A table of point defects in crystals that contain titanium with their defect formation energy, maximum shift of a host atom, outward shift of the neighbours and gap between filled and empty levels

Here are 6 point defects in crystals that contain titanium together with their defect formation energy, maximum shift of a host atom, outward shift of the neighbours and gap between filled and empty levels. These values are calculated, not measured: the method is r2SCAN, and the program is VASP 6.6.1.

```
crystal    crystal structure                                     defect  defect formation energy (eV)  max. shift of a host atom (Å)  mean outward shift of neighbours (Å)  gap between filled and empty levels (eV)
TiO2                  rutile               Ti vacancy, cell of 23 atoms                        15.933                            0.6                                 0.204                                     0.552
ZrHfTi2O8                 P2  O vacancy (site 2 of 4), cell of 23 atoms                         6.265                            0.1                                -0.145                                     0.539
BaTiO3                  P4mm               Ba vacancy, cell of 29 atoms                         9.914                            0.1                                 0.041                                     0.000
Mg4HfTiO8             P222_1  O vacancy (site 1 of 4), cell of 27 atoms                         7.156                            0.1                                -0.008                                     1.021
TiZn               CsCl type        Zn-on-Ti antisite, cell of 32 atoms                         0.185                            0.0                                -0.041                                     0.000
TiVO3                    R3c         Ti-on-V antisite, cell of 40 atoms                        -0.776                            0.0                                -0.031                                     0.000
```

Now compare defect formation energy with maximum shift of a host atom. On the whole, the crystals with a higher defect formation energy are also the ones whose maximum shift of a host atom is larger. The defect formation energy ranges from -0.776 eV for the Ti-on-V antisite in TiVO3 up to 15.933 eV for the Ti vacancy in TiO2.

All defects here are neutral. Their energies refer to atoms exchanged with the pure elements.